# Degrees of spin polarisation near the Fermi level of crystals that contain ruthenium

This table reports the degrees of spin polarisation near the Fermi level of 10 crystals that contain ruthenium, calculated with r2SCAN using VASP. Structural relaxation had been carried out separately with PBEsol, prior to the calculations reported here. The column of mean atomic masses is derived from the formulas rather than computed.

| crystal | degree of spin polarisation (%) | mean atomic mass (u) |
|---|---|---|
| CoRu7 (Cmmm) | 11.67 | 95.8 |
| Ru3Ge (Cu3Au type) | 6.08 | 94.0 |
| RuBiO3 (cubic perovskite) | 74.75 | 71.6 |
| CoNiCuRu (F-43m) | 37.50 | 70.6 |
| TiRuBi2O6 (P4/mmm) | 36.37 | 66.3 |
| Co5Ru (C2/m) | 46.94 | 66.0 |
| Fe6RuGe (P4/mmm) | 28.08 | 63.6 |
| Ba2TiRuO6 (P4/mmm) | 75.23 | 52.0 |
| KLaRuSnO6 (F-43m) | 99.74 | 49.4 |
| Sr2NbRuO6 (C2/m) | 99.87 | 46.5 |

At the upper end of the range of degree of spin polarisation near the Fermi level lies Sr2NbRuO6 with 99.87 %, and at the lower end Ru3Ge with 6.08 %. In most cases, a higher degree of spin polarisation near the Fermi level goes together with a lower mean atomic mass. This does not hold for RuBiO3 compared with Fe6RuGe. With a higher degree of spin polarisation near the Fermi level, 74.75 % versus 28.08 %, RuBiO3 nonetheless has a higher mean atomic mass, 71.6 u versus 63.6 u.